## Sheets that contain bromine: net spin moment per atom and band gap

The table covers 17 sheets that contain bromine. Its columns give the net spin moment per atom and band gap, as calculated with HSE06 in VASP 6.6.1. All structures were first relaxed with PBEsol. The values were then calculated on these structures.

```
crystal     net moment per atom (μB)  band gap (eV)
GaFeBr2O2                       0.00            2.8
CrNiBr6                         0.25            0.0
TiPbPBr                         0.26            0.0
Na2ReBr6                        0.33            2.9
Na2ReI3Br3                      0.33            2.5
Na2ReIBr5                       0.33            2.7
Na2ReI4Br2                      0.33            2.5
CrGaBr6                         0.38            3.4
CdNi2Br6                        0.44            3.5
CrGaS2Br2                       0.50            1.8
VCrBr3Cl3                       0.62            2.7
VCrBr5Cl                        0.62            2.6
NiIBr                           0.67            2.3
LaNdBr4                         0.72            0.0
CdFePBr                         0.79            0.0
Cr2SBr2O                        1.00            2.4
CrBrO                           1.00            3.0
```

Averaged over the 3 crystals that contain gallium, the net spin moment per atom is 0.29 μB. Averaged over the others, it is 0.55 μB. No clear link between the band gap and the net spin moment per atom appears in these data.